### Mean nearest-neighbour distance and surface energy across films that contain hafnium

This table holds calculated values of mean nearest-neighbour distance and surface energy for 9 films that contain hafnium. The calculations used MACE-MPA-0+D3(BJ) and were run in MACE 0.3.16.

```
crystal          crystal structure    film  mean nearest-neighbour distance (Å)  surface energy (J/m²)
HfSiO4(100)                 Pmn2_1   7.5 Å                                 1.79                    1.4
HfGeO4(100)                   Cmmm  12.9 Å                                 1.92                    1.0
HfTiO4(001)                 P2_1/c   7.8 Å                                 1.93                    1.5
HfSiC2(11-20)                  R3m   9.9 Å                                 1.93                    1.2
HfO2(100)                   Pca2_1   5.2 Å                                 2.00                    1.3
Sr2ZrHfO6(100)                I4/m   5.8 Å                                 2.10                    1.3
HfC(11-20)                  P6_3mc   3.8 Å                                 2.14                    2.2
ZrHfSe4(100)                 I-4m2  10.5 Å                                 2.55                    0.4
Hf2AlPt2Sb(110)              I-42d   6.6 Å                                 2.63                    2.0
```

Sorting the crystals by surface energy gives no recognizable pattern in the mean nearest-neighbour distance. The mean nearest-neighbour distance is largest for Hf2AlPt2Sb(110) at 2.63 Å and smallest for HfSiO4(100) at 1.79 Å.